A table of maximum atomic spin moment and density of states near the Fermi level for point defects in crystals that contain iron

We calculated the maximum atomic spin moment and density of states near the Fermi level of 10 point defects in crystals that contain iron with r2SCAN. The calculations used VASP 6.6.1. The table gives the results. The crystal structures were relaxed with PBEsol beforehand.

| crystal | crystal structure | defect | max. spin moment of an atom (μB) | DOS within 0.4 eV of the Fermi level (states/eV per atom) |
|---|---|---|---|---|
| Fe2CoNi3B6 | Amm2 | Cu-doped, cell of 24 atoms | 1.71 | 0.31 |
| AlGaFe3 | R-3m | 16.7% Cd | 2.33 | 0.58 |
| Fe3Co | P4/mmm | 25% Mn | 2.77 | 0.62 |
| Fe11Si5 | Pm-3m | Ni-doped, cell of 32 atoms | 2.82 | 0.62 |
| FeBi2 | I4/mcm | Sn-doped, cell of 24 atoms | 2.83 | 0.64 |
| Fe3PdN | Pm-3m | 25% O | 2.82 | 0.65 |
| FeCo2Ni | P4/mmm | 25% Zn | 2.92 | 0.75 |
| FeCo4Ni3 | P3m1 | 25% Ga | 2.60 | 0.86 |
| NbFe2 | P6_3/mmc | 25% Hf | 2.33 | 0.89 |
| YScFe4 | F-43m | Y vacancy, cell of 23 atoms | 2.44 | 0.91 |

In this table, maximum atomic spin moment and density of states near the Fermi level show no clear relation. For maximum atomic spin moment, FeCo2Ni with 25% Zn stands at the top with 2.92 μB. Cu-doped Fe2CoNi3B6 stands at the bottom with 1.71 μB.